**Table of minimum optical phonon frequency and bulk modulus for crystals of space group P-43m**

I ran PBEsol calculations in GPAW for 10 crystals of space group P-43m. The table gives their minimum optical phonon frequency and bulk modulus.

```
crystal	min. optical phonon at Γ (cm⁻¹)	bulk modulus (GPa)
Rb4SnS4	34.20	17
Ba4GeBr4	35.23	22
SrLi3GaTe4	41.34	32
Mn4Se3S	58.47	36
Mg3Ag2Te4	22.21	41
ZnCd3Se4	41.15	56
AlIn3As4	48.02	61
SiGe7	70.20	72
Si3SnC4	216.81	197
Ge3C5	221.97	225
```

For minimum optical phonon frequency, Ge3C5 is at the top with 221.97 cm⁻¹. Mg3Ag2Te4 is at the bottom with 22.21 cm⁻¹. Crystals with a higher bulk modulus mostly have a higher minimum optical phonon frequency as well. It is a tendency, not a strict rule. Compare Mg3Ag2Te4 with Ba4GeBr4. Mg3Ag2Te4 has the higher bulk modulus of the two, 41 GPa against 22 GPa. Its minimum optical phonon frequency is still lower, 22.21 cm⁻¹ against 35.23 cm⁻¹.